For 9 crystals that contain phosphorus, the formation energy and Debye temperature given here were calculated with PET-OMAD-S, using UPET.

```
crystal       structure  formation energy (eV/atom)  elastic Debye temperature (K)
B5SbAs2P2           R3m                      -0.037                          637.5
Al4GaP5             R3m                      -0.535                          484.7
Ga3BP4            P-43m                      -0.290                          460.1
GaRu2P             P2_1                      -0.491                          428.7
Al2InP3            Imm2                      -0.443                          394.9
Al3Ga3Sb2P4          Cm                      -0.337                          359.7
AlInP2            P-4m2                      -0.375                          354.1
Ga4Cu2P2SeS3         C2                      -0.513                          346.1
GaInSbP            Pmm2                      -0.135                          244.8
```

For this set of crystals, knowing the Debye temperature gives little indication of the formation energy.